This table covers 13 crystals of space group P3m1. The columns give density, volume per atom, density of states near the Fermi level and formation energy, calculated with PBE in the unnamed code.

```
crystal     density (g/cm³)  volume per atom (Å³)  DOS within 0.2 eV of the Fermi level (states/eV per atom)  formation energy (eV/atom)
TiSnPb3C3               8.3                20.541                                                      0.478                       1.108
Si2Ge2PbC               6.1                19.161                                                      0.304                       0.335
Si2Ge5Sn                4.6                24.325                                                      0.074                       0.063
NbSiC2                  4.9                12.361                                                      0.250                       0.001
KNaPb7                  7.8                35.885                                                      0.581                      -0.064
CoNiRuGe6               7.5                16.139                                                      0.496                      -0.114
HgSn2Te2Se              7.2                29.845                                                      0.398                      -0.215
VCoRuSi6                4.9                14.375                                                      0.520                      -0.273
CdSnTeSe                5.2                34.925                                                      0.059                      -0.366
FeCuSeO                 5.7                15.701                                                      0.651                      -0.395
VWN2                    9.6                11.414                                                      0.707                      -0.482
PdPtSi                 11.7                15.557                                                      0.284                      -0.631
HfTaNb2N4              11.4                10.967                                                      0.198                      -1.204
```

In this table, the density does not follow the density of states near the Fermi level in any clear way. The density of states near the Fermi level is highest for VWN2 (0.707 states/eV per atom) and lowest for CdSnTeSe (0.059 states/eV per atom).